### Gold-doped crystals: substitution energy and distance to the site's neighbours

Here we look at 18 gold-doped crystals. Their substitution energy and distance to the site's neighbours were calculated with PET-OMat-S, using UPET 0.3.1, and are collected in the table.

```
crystal     crystal structure                                                             defect  substitution energy (eV)  mean distance to neighbours (Å)
NaZnSb                 P4/nmm                                         Au-doped, cell of 24 atoms                      0.02                           2.8712
CoSi2                    R-3m  Au-doped, −1% biaxial strain in the (111) plane, cell of 24 atoms                      1.93                           2.5002
NiPt                   P4/mmm                                         Au-doped, cell of 32 atoms                      0.48                           2.6916
Ti2Pd                  I4/mmm                                         Au-doped, cell of 27 atoms                      0.37                           2.7783
Co2NiRuSi8             P4/mmm                                         Au-doped, cell of 24 atoms                      1.62                           2.5463
Ir                        hcp                                         Au-doped, cell of 36 atoms                      1.25                           2.7924
HgCdTe2                   R3m                                         Au-doped, cell of 28 atoms                      0.43                           2.7528
Ti2AlPt2P                 R3m                                         Au-doped, cell of 24 atoms                      1.62                           2.6470
Zn2In2CdO6                R3m                                         Au-doped, cell of 44 atoms                      4.12                           2.2142
CoNi3Si8                Pm-3m                                         Au-doped, cell of 24 atoms                      2.24                           2.5108
AlPd                    P2_13                                         Au-doped, cell of 32 atoms                      0.88                           2.8404
CdBr2                       –                                  Au-doped, sheet, cell of 36 atoms                      2.59                           2.8566
HfNi5                   F-43m                                         Au-doped, cell of 24 atoms                     -0.53                           2.8364
Sb                       R-3m                                         Au-doped, cell of 32 atoms                      0.35                           3.0074
MgSiN2                   R-3m                                         Au-doped, cell of 28 atoms                      6.53                           2.2973
ZrO2                 P4_2/nmc                                         Au-doped, cell of 48 atoms                     11.70                           2.0004
MgSe              zinc blende                                         Au-doped, cell of 54 atoms                      3.01                           2.6507
PdPt5Si3                   C2                                         Au-doped, cell of 36 atoms                      1.19                           2.7517
```

On the whole, the substitution energy decreases as the distance to the site's neighbours increases. Not every pair follows this. Although Au-doped CdBr2 has a larger distance to the site's neighbours than Au-doped NiPt (2.8566 Å against 2.6916 Å), its substitution energy is higher (2.59 eV against 0.48 eV).